### Crystals that contain oxygen and their calculated Young's modulus and density

For 8 crystals that contain oxygen, the Young's modulus and density were calculated with SevenNet-0, using SevenNet. The results are given in the table below. Not all of the crystals considered here are necessarily accessible, since calculations of this kind do not decide that, and some exist only on paper.

| crystal | structure | Young's modulus (GPa) | density (g/cm³) |
|---|---|---|---|
| Ba2InAgO4 | P4/mmm | 62.43 | 6.0 |
| CaGaAsO | P6_3mc | 64.12 | 4.2 |
| Zr2HfNbO8 | Cm | 79.44 | 5.6 |
| MgMoO4 | Cmcm | 81.76 | 3.7 |
| LiFeSnO4 | I-4m2 | 96.75 | 5.0 |
| Ca3Ru2O7 | I4/mmm | 106.50 | 4.7 |
| Sc2AlGa4InO12 | P1 | 132.48 | 4.9 |
| BaGeO3 | cubic perovskite | 229.38 | 6.8 |

The density is highest for BaGeO3, at 6.8 g/cm³, and lowest for MgMoO4, at 3.7 g/cm³. In this set of crystals, the Young's modulus does not follow the density in any recognizable way.